Below, 10 point defects in crystals that contain fluorine are compared by their maximum shift of a host atom, outward shift of the neighbours, maximum atomic spin moment and maximum gap near the Fermi level. Every entry is a calculated result, obtained with PBE in Quantum ESPRESSO.

| crystal | crystal structure | defect | max. shift of a host atom (Å) | mean outward shift of neighbours (Å) | max. spin moment of an atom (μB) | max. gap near the Fermi level (eV) |
|---|---|---|---|---|---|---|
| LiF | I4/mmm | Li vacancy, +0.5% biaxial strain in the (001) plane, cell of 31 atoms | 0.102 | 0.100 | 0.1 | 8.9 |
| CaAlF5 | C2/c | Al vacancy, cell of 27 atoms | 0.494 | 0.084 | 0.6 | 5.9 |
| CaZnF4 | I4_1/a | Zn vacancy, cell of 23 atoms | 0.914 | 0.503 | 0.2 | 5.8 |
| CsF | rock salt | Cs vacancy, cell of 31 atoms | 0.213 | 0.213 | 0.1 | 5.4 |
| CaF2 | I4/mmm | F vacancy, +1% biaxial strain in the (001) plane, cell of 23 atoms | 0.032 | 0.021 | 0.0 | 5.2 |
| BaSrF4 | R-3m | F vacancy (4-fold site), cell of 23 atoms | 0.034 | 0.011 | 0.0 | 4.9 |
| CdF2 | fluorite | Cd vacancy, cell of 23 atoms | 0.215 | 0.215 | 0.2 | 3.3 |
| Na2CaOF2 | P4/mmm | Na vacancy, cell of 23 atoms | 0.163 | 0.117 | 0.3 | 2.8 |
| BaPdF4 | I4/mcm | Ba vacancy, cell of 23 atoms | 0.367 | 0.213 | 0.3 | 1.5 |
| RbMnF3 | cubic perovskite | Mn vacancy, cell of 29 atoms | 0.349 | 0.312 | 4.1 | 1.0 |

In general, the outward shift of the neighbours rises with the maximum shift of a host atom, though not in every case. The tendency does not hold for the Al vacancy in CaAlF5 and the Cs vacancy in CsF. Of the two, the Al vacancy in CaAlF5 has the larger maximum shift of a host atom, at 0.494 Å compared with 0.213 Å. Its outward shift of the neighbours, however, is smaller: 0.084 Å compared with 0.213 Å. The outward shift of the neighbours ranges from 0.011 Å for the F vacancy in BaSrF4 to 0.503 Å for the Zn vacancy in CaZnF4.